## Calculated mean nearest-neighbour distance, band gap and surface energy across films with (010) faces that contain phosphorus

For 20 films with (010) faces that contain phosphorus, the table gives the mean nearest-neighbour distance, band gap and surface energy that Quantum ESPRESSO 7.5 yields at the PBE level.

\begin{tabular}{lrrrrr}
\hline
crystal & crystal structure & film & mean nearest-neighbour distance (Å) & band gap (eV) & surface energy (J/m²) \\
\hline
In4SbAsP2(010) & Cm & 4.4 Å & 2.575 & 1.54 & 0.357 \\
GaInAsP(010) & Cm & 10.3 Å & 2.450 & 0.98 & 0.539 \\
Bi4PClO4(010) & C2/m & 5.8 Å & 2.320 & 0.00 & 0.541 \\
AlIn2As2P(010) & Cm & 8.4 Å & 2.471 & 1.26 & 0.557 \\
AlGaInP3(010) & Cm & 4.0 Å & 2.346 & 2.03 & 0.568 \\
AlGaTlP3(010) & Imm2 & 8.0 Å & 2.407 & 1.13 & 0.631 \\
AlIn3P4(010) & Cm & 10.3 Å & 2.463 & 1.17 & 0.637 \\
Al3As2P(010) & Imm2 & 12.0 Å & 2.408 & 1.09 & 0.711 \\
Si2P2O(010) & Cmc2\_1 & 12.7 Å & 1.884 & 1.04 & 0.725 \\
Ga5AsP4(010) & Cm & 5.9 Å & 2.376 & 0.48 & 0.746 \\
Al2GaInP4(010) & Cm & 9.9 Å & 2.383 & 1.13 & 0.752 \\
MoP2(010) & Cmc2\_1 & 16.8 Å & 2.280 & 0.00 & 1.290 \\
WP2(010) & Cmc2\_1 & 22.4 Å & 2.286 & 0.00 & 1.411 \\
Nb2AsP(010) & Pc & 4.8 Å & 2.534 & 0.00 & 1.657 \\
Zr2CoP(010) & P2\_1/m & 5.5 Å & 2.430 & 0.00 & 1.953 \\
B3PN2(010) & Cm & 4.0 Å & 1.469 & 0.00 & 2.035 \\
CoWP(010) & Pnma & 3.8 Å & 2.296 & 0.00 & 2.254 \\
Nb3AsP2(010) & Imm2 & 10.1 Å & 2.497 & 0.00 & 2.390 \\
Ta2AsP(010) & Imm2 & 5.1 Å & 2.503 & 0.00 & 2.578 \\
TaNbP2(010) & Cm & 6.7 Å & 2.464 & 0.00 & 2.610 \\
\hline
\end{tabular}

Where the band gap is larger, the surface energy is usually lower. An exception is Al2GaInP4(010), whose band gap of 1.13 eV is larger than that of Bi4PClO4(010) (0.00 eV), while its surface energy, 0.752 J/m², is higher than that of Bi4PClO4(010), 0.541 J/m².

The tendency also fails for AlIn3P4(010) and GaInAsP(010). Here AlIn3P4(010) reaches 1.17 eV in band gap against 0.98 eV for GaInAsP(010), so its band gap is larger, yet its surface energy is higher, with 0.637 J/m² against 0.539 J/m². Averaged over the 3 crystals that contain niobium, the surface energy comes to 2.219 J/m², against 1.076 J/m² for the rest. The surface energy reaches its maximum for TaNbP2(010) (2.610 J/m²) and its minimum for In4SbAsP2(010) (0.357 J/m²).